**Computed mean nearest-neighbour distance and density for a set of crystals of space group P3m1**

Listed below are the mean nearest-neighbour distance and density of 8 crystals of space group P3m1, as calculated using rev-vdW-DF2 and the CP2K 2026.2 code. Only the mean atomic mass is taken directly from the formula rather than from the calculations.

| crystal | mean atomic mass (u) | mean nearest-neighbour distance (Å) | density (g/cm³) |
|---|---|---|---|
| Ge3SnC4 | 48 | 1.97 | 4.8 |
| SiSeS | 46 | 2.39 | 3.9 |
| GeSeS | 61 | 2.52 | 4.7 |
| ZrTiSe2S2 | 60 | 2.55 | 4.5 |
| TiSnSe2S2 | 65 | 2.58 | 4.7 |
| SnSeS | 77 | 2.69 | 5.1 |
| Sn4TeSe4S3 | 85 | 2.74 | 5.3 |
| SnTeS | 93 | 2.80 | 5.5 |

Crystals with a higher mean atomic mass tend to have a larger mean nearest-neighbour distance as well. One departure from the trend involves Ge3SnC4 and SiSeS: Ge3SnC4 has the higher mean atomic mass of the two (48 u versus 46 u) but the smaller mean nearest-neighbour distance (1.97 Å versus 2.39 Å). Of all entries, SnTeS shows the largest mean nearest-neighbour distance, 2.80 Å, and Ge3SnC4 the smallest, 1.97 Å. Along the series SiSeS 2.39 Å, GeSeS 2.52 Å, SnSeS 2.69 Å, in which a single element is replaced by its heavier congener, the mean nearest-neighbour distance rises monotonically.

Some of the crystals considered here exist only on paper, and calculations of this type cannot show whether all of them can be made.